# Calculated maximum atomic spin moment and maximum gap near the Fermi level for point defects in crystals that contain fluorine

This table lists the maximum atomic spin moment and maximum gap near the Fermi level of 7 point defects in crystals that contain fluorine, calculated with HSE06@PBE in GPAW. Before the present calculations, each structure was relaxed with PBEsol.

```
crystal  crystal structure                                                            defect  max. spin moment of an atom (μB)  max. gap near the Fermi level (eV)
PbF2                  Pnma                                        In-doped, cell of 24 atoms                             0.310                               2.716
KMgF3     cubic perovskite                                        Hg-doped, cell of 35 atoms                             0.437                               4.651
CsHClF                Ima2                                         S-doped, cell of 32 atoms                             0.425                               2.881
MgF2              P4_2/mnm  S-doped, −1% biaxial strain in the (001) plane, cell of 24 atoms                             0.453                               3.545
SrF2              fluorite                                        In-doped, cell of 24 atoms                             0.343                               4.844
Rb2MgF4             I4/mmm                                        Au-doped, cell of 35 atoms                             0.620                               2.564
RbSbF6                 R-3                                       F vacancy, cell of 23 atoms                             0.249                               3.462
```

No systematic connection between the maximum atomic spin moment and the maximum gap near the Fermi level is apparent in these data. Of the crystals listed, In-doped SrF2 has the largest maximum gap near the Fermi level (4.844 eV) and Au-doped Rb2MgF4 the smallest (2.564 eV).